### Calculated transverse speed of sound and mean nearest-neighbour distance, crystals that contain zirconium

The table covers 7 crystals that contain zirconium. Their transverse speed of sound and mean nearest-neighbour distance were not measured but calculated, using AM05 as implemented in VASP. The mean atomic mass was worked out from the formula and was not part of the computed results.

```
crystal                    transverse speed of sound (km/s)  mean nearest-neighbour distance (Å)  mean atomic mass (u)
La3ZrO (Pm-3m)                                          2.2                                2.712                104.79
ZrPdGe (half-Heusler)                                   2.7                                2.635                 90.09
ZrOs (CsCl type)                                        2.8                                2.808                140.73
ZrRu (CsCl type)                                        3.0                                2.796                 96.15
BaZrO3 (cubic perovskite)                               4.0                                2.272                 55.31
ZrN (rock salt)                                         4.7                                2.275                 52.62
ZrC (rock salt)                                         5.0                                2.333                 51.62
```

Where the transverse speed of sound was higher, the mean atomic mass was mostly lower. An example that did not follow was ZrOs against La3ZrO. The transverse speed of sound was 2.8 km/s for ZrOs and 2.2 km/s for La3ZrO, yet the mean atomic mass of ZrOs (140.73 u) was higher than that of La3ZrO (104.79 u). The transverse speed of sound was highest for ZrC and lowest for La3ZrO, with values of 5.0 km/s and 2.2 km/s.